15 films that contain titanium. Columns: mean nearest-neighbour distance and surface energy. Values calculated with PET-OMat-S, run in UPET.

```
crystal	crystal structure	film	mean nearest-neighbour distance (Å)	surface energy (J/m²)
TiCoSb(110)	half-Heusler	12.5 Å	2.462	1.72
TiTaSi2(010)	Pmc2_1	5.0 Å	2.484	2.42
TiWPC(11-20)	R3m	7.8 Å	2.180	1.92
TiV3Al2C2(11-20)	P3m1	7.3 Å	2.158	2.67
TiFe2Si(110)	Heusler	6.0 Å	2.414	2.58
TiPtSi2(100)	Pmn2_1	6.0 Å	2.505	1.11
TiTaC(11-20)	R3m	4.6 Å	2.058	2.98
Ti2Pt2SiGe(11-20)	R3m	10.4 Å	2.508	1.91
Ti3Cr2N5(100)	C2/m	12.6 Å	1.994	2.00
TiMoSi2(100)	Pmn2_1	5.9 Å	2.457	1.83
TiWCN(11-20)	P3m1	8.7 Å	2.087	2.91
TiAl3(100)	I4/mmm	7.6 Å	2.699	1.71
TiNbSiGe(010)	Cm	3.6 Å	2.554	1.54
TiNiSi(100)	Pnma	9.1 Å	2.370	2.50
Ti3NbAl2C2(11-20)	P3m1	6.1 Å	2.208	2.33
```

The largest mean nearest-neighbour distance belongs to TiAl3(100) (2.699 Å) and the smallest to Ti3Cr2N5(100) (1.994 Å). Where the surface energy is higher, the mean nearest-neighbour distance is mostly smaller. Exception: TiFe2Si(110) has the higher surface energy (2.58 J/m² vs 2.00 J/m² for Ti3Cr2N5(100)), but its mean nearest-neighbour distance is larger (2.414 Å vs 1.994 Å). Another exception: the surface energy of TiTaSi2(010) is higher than that of TiWPC(11-20) (2.42 J/m² vs. 1.92 J/m²), yet the mean nearest-neighbour distance of TiTaSi2(010) is larger (2.484 Å vs. 2.180 Å).